Calculated values of the distance to the site's neighbours and substitution energy for 10 point defects in crystals that contain copper are summarized below. The calculations used PBEsol as implemented in the unnamed plane-wave code.

```
crystal      crystal structure                             defect  mean distance to neighbours (Å)  substitution energy (eV)
CuAgHgSiSe4                I-4         In-doped, cell of 32 atoms                             2.73                     -0.16
CoCu2SnS4                I-42m         Cr-doped, cell of 32 atoms                             2.28                      0.09
Cu2ZnSnS4               Pmn2_1         Cd-doped, cell of 32 atoms                             2.50                      0.43
In2CuAsSe2               I-4m2         Br-doped, cell of 30 atoms                             2.83                      0.54
CuAsS                     Pnma         Mn-doped, cell of 24 atoms                             2.33                      0.58
TaCu3Te4                 P-43m          P-doped, cell of 32 atoms                             2.31                      0.78
Cu3AsS4                 Pmn2_1          I-doped, cell of 32 atoms                             2.69                      0.83
CuInS2                   P-4m2         Br-doped, cell of 32 atoms                             2.76                      1.04
Cu2GeTeS2                 Imm2         As-doped, cell of 30 atoms                             2.36                      1.15
Ca2CuBr2O2                   –  Se-doped, sheet, cell of 28 atoms                             2.82                      2.09
```

The largest distance to the site's neighbours in the table belongs to Br-doped In2CuAsSe2 (2.83 Å), and the smallest to Cr-doped CoCu2SnS4 (2.28 Å). The data give no clear sign that the substitution energy depends on the distance to the site's neighbours. Br-doped In2CuAsSe2 and Se-doped Ca2CuBr2O2 have nearly the same distance to the site's neighbours, 2.83 Å and 2.82 Å, but clearly different substitution energies, 0.54 eV and 2.09 eV. Defect energies are for neutral defects, with atoms exchanged with the pure elements.